Using UPET 0.3.1 with PET-OMAD-S, I calculated the linear thermal expansion coefficient at 300 K, elastic constant C11, elastic constant C13 and maximum zone-centre phonon frequency without LO shift of 11 crystals of space group I4mm, and these are the values.

```
crystal   linear thermal expansion at 300 K (×10⁻⁶/K)  C11 (GPa)  C13 (GPa)  max. phonon at Γ, no LO shift (cm⁻¹)
CaIrSi3                                         13.02      128.1       92.8                                 390.9
LaIrSi3                                         12.02      171.3       89.3                                 383.1
ZrIrSi3                                         15.44      197.0      124.1                                 480.5
VSiGe                                           10.07      239.8       81.4                                 339.4
MoSiGe                                           8.42      338.9       91.7                                 346.2
WSiGe                                            7.83      363.6       96.6                                 356.5
ZrHf2C2N                                         6.26      444.6       86.8                                 614.9
HfTaNbC3                                         6.29      474.4      105.4                                 649.1
Hf2NbC2N                                         6.82      476.1       94.9                                 639.9
TiTaNbC3                                         5.53      487.3      119.4                                 692.6
Ti2NbCN2                                         6.00      494.4      119.5                                 691.8
```

- Of all entries, ZrIrSi3 shows the largest linear thermal expansion coefficient at 300 K, at 15.44 ×10⁻⁶/K, while the smallest linear thermal expansion coefficient at 300 K belongs to TiTaNbC3, at 5.53 ×10⁻⁶/K.
- In general, where the elastic constant C11 is higher, the linear thermal expansion coefficient at 300 K tends to be smaller.
- Compared with ZrHf2C2N, Hf2NbC2N has a higher elastic constant C11 (476.1 GPa against 444.6 GPa) and still a linear thermal expansion coefficient at 300 K that is larger (6.82 ×10⁻⁶/K against 6.26 ×10⁻⁶/K).
- Taking the 3 crystals that contain iridium separately, I get a mean linear thermal expansion coefficient at 300 K of 13.49 ×10⁻⁶/K. The other crystals average 7.15 ×10⁻⁶/K.